Mean nearest-neighbour distance and density of crystals that contain zinc

The table below gives the mean nearest-neighbour distance and density of 12 crystals that contain zinc, calculated with PBE in SIESTA 5.4.2. Mean atomic masses are included for reference. They are fixed by the composition and do not come from the calculations.

| crystal | mean nearest-neighbour distance (Å) | mean atomic mass (u) | density (g/cm³) |
|---|---|---|---|
| Sc2Zn4CoPb4 (Pmm2) | 2.828 | 112.7 | 8.9 |
| Hf2ZnHgO6 (R3) | 2.068 | 71.9 | 9.3 |
| ZrVZn (Imma) | 2.669 | 69.2 | 6.8 |
| Zn2Cd2SeS3 (Pmm2) | 2.455 | 66.3 | 4.6 |
| ZnIn2SnO4 (P-3m1) | 2.113 | 59.7 | 5.9 |
| Zn3CdS4 (P3m1) | 2.376 | 54.6 | 4.2 |
| Zn5CdS6 (P31m) | 2.387 | 52.6 | 4.1 |
| Mg2Zn2SeS3 (P3m1) | 2.428 | 44.3 | 3.2 |
| Zn4CuO5 (R3m) | 1.992 | 40.5 | 5.5 |
| MgZnGeO3 (P3m1) | 2.044 | 35.1 | 4.2 |
| Mg3ZnCdO5 (P2/m) | 2.153 | 33.1 | 5.2 |
| Na2VZnO4 (P-6m2) | 1.961 | 28.3 | 3.5 |

There is a general tendency for the density to be higher where the mean atomic mass is higher, although the pattern is not strict. Zn5CdS6 and Mg3ZnCdO5 illustrate an exception: the mean atomic mass of Zn5CdS6 (52.6 u) is higher than that of Mg3ZnCdO5 (33.1 u), but the density of Zn5CdS6 (4.1 g/cm³) is lower than that of Mg3ZnCdO5 (5.2 g/cm³). Zn5CdS6 has heavier atoms than Mg3ZnCdO5, yet each occupies 21.5 Å³ on average against 10.6 Å³. This larger volume per atom accounts for its lower density. At 9.3 g/cm³, the density of Hf2ZnHgO6 exceeds that of every other entry, and at 3.2 g/cm³, the density of Mg2Zn2SeS3 is below all the rest. The 4 crystals that contain sulfur have a mean density of 4.0 g/cm³, against 6.2 g/cm³ for the rest.